Each row of the table below is one of 15 films with (110) faces. The columns give the minimum direct gap, electron affinity and ionisation energy, which we calculated with LDA in Quantum ESPRESSO 7.5. Before these calculations, the crystal structures had been relaxed with PBE.

```
crystal        crystal structure                    film  minimum direct gap (eV)  electron affinity (eV)  ionisation energy (eV)
YScN2(110)                P4/mmm                   4.7 Å                     0.32                    2.88                     3.2
PbSe(110)              rock salt                  13.2 Å                     0.88                    4.11                     5.0
LaH3(110)                  Fm-3m                   7.9 Å                     0.91                    2.22                     3.1
GaInN2(110)                I-42d                   6.8 Å                     1.03                    4.97                     5.7
Cd2TeSe(110)                   –  9 Å, Te at the surface                     1.04                    4.40                     5.4
SrH2(110)               fluorite                  10.4 Å                     1.06                    2.31                     3.4
InN(110)             zinc blende                   3.6 Å                     1.16                    4.71                     5.8
Cd2SeS(110)                    –   9 Å, S at the surface                     1.16                    4.90                     6.1
CdSe(110)                      –  9 Å, Se at the surface                     1.17                    4.76                     5.9
ZnTe(110)            zinc blende                  13.1 Å                     1.38                    4.02                     5.4
AlB2P3(110)               Cmc2_1                  15.5 Å                     1.38                    4.34                     5.2
SiO2(110)                 C222_1                  13.2 Å                     1.51                    5.30                     6.8
NbNO(110)                 I4_1md                   7.0 Å                     1.81                    4.86                     6.6
Sc2Si2O7(110)               C2/m                   5.1 Å                     3.51                    3.76                     7.2
TaAlO4(110)                 C2/m                  10.9 Å                     3.76                    3.64                     7.3
```

The largest minimum direct gap in the table belonged to TaAlO4(110), with 3.76 eV, and the smallest to YScN2(110), with 0.32 eV. As a rule, a larger minimum direct gap went along with a higher ionisation energy in this table. The rule was a tendency, and it had exceptions. The trend breaks for ZnTe(110) and Cd2SeS(110). Although the minimum direct gap of ZnTe(110) is larger (1.38 eV, compared with 1.16 eV for Cd2SeS(110)), the ionisation energy of ZnTe(110) is lower (5.4 eV, compared with 6.1 eV). Two crystals with nearly equal minimum direct gap were Cd2TeSe(110) and SrH2(110) (1.04 eV and 1.06 eV). Even so, the ionisation energy of Cd2TeSe(110) was 5.4 eV and that of SrH2(110) was 3.4 eV. The mean minimum direct gap was 2.65 eV for the 4 crystals that contain oxygen and 1.04 eV for all the others.